Table of density of states near the Fermi level and work function, films with (101) faces

Calculations with LDA in CP2K gave the density of states near the Fermi level and work function shown here. The set covers 11 films with (101) faces. Structures come from an earlier relaxation with r2SCAN.

\begin{tabular}{lrrrr}
\hline
crystal & crystal structure & film & DOS within 0.2 eV of the Fermi level (states/eV per atom) & work function (eV) \\
\hline
YTi2S4I(101) & P4/mmm & 12.4 Å & 0.55 & 4.994 \\
NiSi(101) & P4/mmm & 10.1 Å & 0.42 & 4.876 \\
TlNi2S2(101) & I4/mmm & 3.6 Å & 0.66 & 4.705 \\
Al2Cu(101) & I4/mcm & 3.8 Å & 0.50 & 4.640 \\
TiSb2(101) & I4/mcm & 10.8 Å & 0.68 & 4.556 \\
TiAl(101) & P4/mmm & 9.2 Å & 1.25 & 4.468 \\
Al4Ni5Cu(101) & P4/mmm & 11.3 Å & 0.53 & 4.354 \\
Zr2Fe(101) & I4/mcm & 6.3 Å & 1.37 & 4.053 \\
CrAl(101) & P4/nmm & 10.6 Å & 0.69 & 3.856 \\
Zr2Ni(101) & I4/mcm & 10.0 Å & 1.17 & 3.807 \\
Sc2Sb(101) & P4/nmm & 11.0 Å & 1.47 & 2.764 \\
\hline
\end{tabular}

A higher density of states near the Fermi level usually goes with a smaller work function in this table. Compare YTi2S4I(101) and Al2Cu(101). YTi2S4I(101) has the higher density of states near the Fermi level, 0.55 states/eV per atom against 0.50 states/eV per atom. Its work function, 4.994 eV, is still larger than the 4.640 eV of Al2Cu(101).